In the table below are the band gap and effective hole mass of 10 crystals that contain silicon. These values were not taken from elsewhere but calculated by us with revPBE in SIESTA. Before these calculations, the crystal structures had been relaxed with PBEsol. The mean atomic mass in the table is not a result of the calculations but follows directly from the formula.

| crystal | structure | band gap (eV) | mean atomic mass (u) | hole mass (mₑ) |
|---|---|---|---|---|
| MgSiO3 | C2/m | 4.59 | 20.1 | 2.8 |
| ZrSi4GeN8 | Pm | 2.55 | 27.7 | 1.3 |
| ZrSi4GeN8 | F-43m | 2.97 | 27.7 | 1.4 |
| Mg2SiSnN4 | I-4 | 2.35 | 31.4 | 1.1 |
| ScInSiGeO7 | P1 | 3.47 | 33.9 | 2.3 |
| HfSi4GeN8 | F-43m | 3.09 | 34.0 | 1.3 |
| Y2SiGeO7 | Cm | 4.74 | 35.5 | 3.1 |
| ZrSiC2 | P6_3mc | 0.87 | 35.8 | 0.7 |
| HfTi2SiO8 | Pm | 1.75 | 35.9 | 1.9 |
| Si14GeSn | Amm2 | 0.46 | 36.5 | 0.2 |

In most cases, the crystals whose band gap is larger are also those whose effective hole mass is larger. This tendency does not hold everywhere. HfSi4GeN8 has a larger band gap than HfTi2SiO8 (3.09 eV against 1.75 eV), yet its effective hole mass of 1.3 mₑ is smaller than the 1.9 mₑ of HfTi2SiO8. On average, the band gap is 3.64 eV among the 4 crystals that contain oxygen, compared with 2.05 eV among the rest of the table. Among these crystals, Y2SiGeO7 has the largest band gap, at 4.74 eV, while Si14GeSn has the smallest, at 0.46 eV.